# Computed band gaps of selected crystals of space group P2_1/m

Calculated values of band gaps for 7 crystals of space group P2_1/m follow. Method: HSE06. Program: VASP. Before these calculations, each structure was relaxed with r2SCAN+D3(BJ). The mean atomic mass is not a calculated result. It follows from the formula.

```
crystal    band gap (eV)  mean atomic mass (u)
ZrTe3              0.000                118.51
ScSbTe2Se          1.356                100.18
WMoSe3S            1.422                 91.46
ZrSe3              1.060                 82.03
Sb4Se3S3           1.355                 82.01
ZrS3               1.986                 46.85
P4S5               3.251                 31.58
```

Of all entries, P4S5 shows the largest band gap (3.251 eV) and ZrTe3 the smallest band gap (0.000 eV). In most cases, the mean atomic mass is lower where the band gap is larger.

ScSbTe2Se has a larger band gap than ZrSe3 (1.356 eV against 1.060 eV). Its mean atomic mass is nevertheless higher: 100.18 u against 82.03 u. WMoSe3S compared with Sb4Se3S3 is an exception too. Although the band gap of WMoSe3S is larger (1.422 eV against 1.355 eV), its mean atomic mass is higher: 91.46 u against 82.01 u. Along ZrS3 1.986 eV, ZrSe3 1.060 eV, ZrTe3 0.000 eV, one element moves down its group and the band gap drops each time.